We report the surface energy, band gap, mean nearest-neighbour distance and electron affinity of 16 films with (010) faces. All values were obtained from PBE calculations performed with VASP 6.6.1.

```
crystal          crystal structure    film  surface energy (J/m²)  band gap (eV)  mean nearest-neighbour distance (Å)  electron affinity (eV)
Ge2BiSbTe5(010)                 Cm   6.2 Å                  0.076            0.9                                2.801                     3.8
ZnCdHgTe3(010)                Imm2   4.6 Å                  0.133            1.5                                2.705                     3.7
Sn2Sb2Se5(010)                  Cm  11.8 Å                  0.071            0.9                                2.675                     3.8
MgSiSb2(010)                Pna2_1   4.5 Å                  0.376            0.9                                2.588                     4.2
P2Te3(010)                    Pnma   3.8 Å                  0.030            1.2                                2.527                     3.8
AlGaTlP3(010)                 Imm2   6.0 Å                  0.689            0.4                                2.422                     4.8
Ga3As2P(010)                  Imm2  18.0 Å                  0.570            0.9                                2.416                     4.0
Zn3HgS4(010)                    Cm   3.9 Å                  0.203            2.5                                2.297                     3.7
LaLuO3(010)                 P2_1/m   5.6 Å                  1.128            2.4                                2.178                     1.4
ZrHfO4(010)                     Pc  10.6 Å                  1.097            4.0                                2.021                     3.1
GaInN2(010)                 Pmc2_1  11.8 Å                  1.367            0.5                                2.003                     4.6
HfO2(010)                   Pca2_1   5.1 Å                  1.581            3.5                                2.000                     3.7
Mg3CdO4(010)                    Cm   6.7 Å                  1.081            2.1                                1.961                     3.6
MgZnO2(010)                 Pmc2_1   5.7 Å                  0.855            2.3                                1.895                     4.0
MgSiN2(010)                 Pna2_1   9.7 Å                  1.927            2.9                                1.799                     2.6
Sc2TiSiO7(010)                  Cm   4.4 Å                  1.295            3.1                                1.783                     2.2
```

With some exceptions, the crystals with a larger electron affinity show a smaller band gap. This tendency is not without exceptions. Although HfO2(010) has the larger electron affinity (3.7 eV against 1.4 eV for LaLuO3(010)), its band gap of 3.5 eV is larger than that of LaLuO3(010), 2.4 eV. Separating the 6 crystals that contain oxygen from the rest gives mean band gap values of 2.9 eV and 1.3 eV, respectively. Of all entries, ZrHfO4(010) shows the largest band gap, 4.0 eV, whereas the band gap of AlGaTlP3(010), 0.4 eV, is the smallest.